Maximum shift of a host atom, gap between filled and empty levels and outward shift of the neighbours of point defects in crystals that contain indium from calculation

We calculated the maximum shift of a host atom, gap between filled and empty levels and outward shift of the neighbours of 10 point defects in crystals that contain indium with r2SCAN in the unnamed plane-wave code. The results are collected in the table.

\begin{tabular}{lrrrrr}
\hline
crystal & crystal structure & defect & max. shift of a host atom (Å) & gap between filled and empty levels (eV) & mean outward shift of neighbours (Å) \\
\hline
Sc3InN4 & I4/mmm & In-on-Sc antisite (site 1 of 2), cell of 40 atoms & 0.1 & 1.273 & 0.1 \\
Sc4In3N7 & C2/m & Sc-on-In antisite (site 2 of 2), cell of 28 atoms & 0.1 & 1.586 & 0.0 \\
YSc2In2N5 & C2/m & Sc-on-In antisite, cell of 30 atoms & 0.1 & 1.738 & -0.1 \\
InCuO2 & P6\_3/mmc & Cu-on-In antisite, cell of 32 atoms & 0.1 & 0.094 & -0.1 \\
AlGa2In5Sb8 & Amm2 & In-on-Sb antisite (next to 2 Ga and 2 In), cell of 32 atoms & 0.1 & 0.000 & 0.0 \\
AlGa2In3N6 & Cm & In-on-Ga antisite (site 2 of 2), cell of 36 atoms & 0.2 & 1.036 & 0.2 \\
AlGaIn5N7 & R3m & N vacancy (site 4 of 7), cell of 41 atoms & 0.2 & 0.000 & 0.0 \\
Sc4AlInN6 & C2/m & Sc vacancy (site 2 of 2), cell of 47 atoms & 0.2 & 0.000 & 0.2 \\
GaInSbP & P222\_1 & P vacancy, cell of 31 atoms & 0.7 & 0.000 & 0.1 \\
Ga2In3As3P2 & R3m & Ga vacancy (next to 1 As and 3 P), cell of 29 atoms & 2.1 & 0.000 & -0.6 \\
\hline
\end{tabular}

The 4 crystals that contain scandium have a mean gap between filled and empty levels of 1.149 eV. For the others, the mean is 0.188 eV. As a tendency, the gap between filled and empty levels is smaller for the crystals with a larger maximum shift of a host atom. The In-on-Ga antisite in AlGa2In3N6 and the In-on-Sb antisite in AlGa2In5Sb8 run against this tendency. The maximum shift of a host atom is 0.2 Å for the In-on-Ga antisite in AlGa2In3N6 and 0.1 Å for the In-on-Sb antisite in AlGa2In5Sb8, but the gap between filled and empty levels of the In-on-Ga antisite in AlGa2In3N6, 1.036 eV, is larger than that of the In-on-Sb antisite in AlGa2In5Sb8, 0.000 eV.